The table lists 10 films that contain niobium together with their mean nearest-neighbour distance, surface energy and density of states near the Fermi level. All values were calculated with PBE in VASP.

| crystal | crystal structure | film | mean nearest-neighbour distance (Å) | surface energy (J/m²) | DOS within 0.2 eV of the Fermi level (states/eV per atom) |
|---|---|---|---|---|---|
| TiNbAl6(010) | C2/m | 7.7 Å | 2.6975 | 1.903 | 0.644 |
| TaNbMo3(11-20) | R3m | 6.8 Å | 2.6917 | 2.784 | 1.092 |
| Ta2NbSi6(001) | C222 | 6.6 Å | 2.6135 | 2.366 | 0.868 |
| NbWMo(100) | Fmm2 | 6.4 Å | 2.6050 | 3.391 | 1.434 |
| NbW2Si6(100) | C2/m | 8.0 Å | 2.5620 | 2.175 | 0.587 |
| TiNbSi4(110) | F222 | 4.2 Å | 2.5019 | 1.906 | 0.757 |
| NbMoAs2(010) | P2_1/m | 6.9 Å | 2.4987 | 1.566 | 0.660 |
| NbNiSi(110) | half-Heusler | 8.0 Å | 2.3954 | 1.782 | 0.465 |
| NbN(10-10) | NiAs type | 10.3 Å | 2.1696 | 2.212 | 0.503 |
| NbSiC2(11-20) | R3m | 4.8 Å | 1.8945 | 1.741 | 0.272 |

Compare any two crystals in the table. In most cases, the one with the larger mean nearest-neighbour distance also has the higher density of states near the Fermi level. An example against the trend is TiNbAl6(010) compared with NbWMo(100). With 2.6975 Å against 2.6050 Å, TiNbAl6(010) has the larger mean nearest-neighbour distance. Its density of states near the Fermi level, however, is lower: 0.644 states/eV per atom against 1.434 states/eV per atom.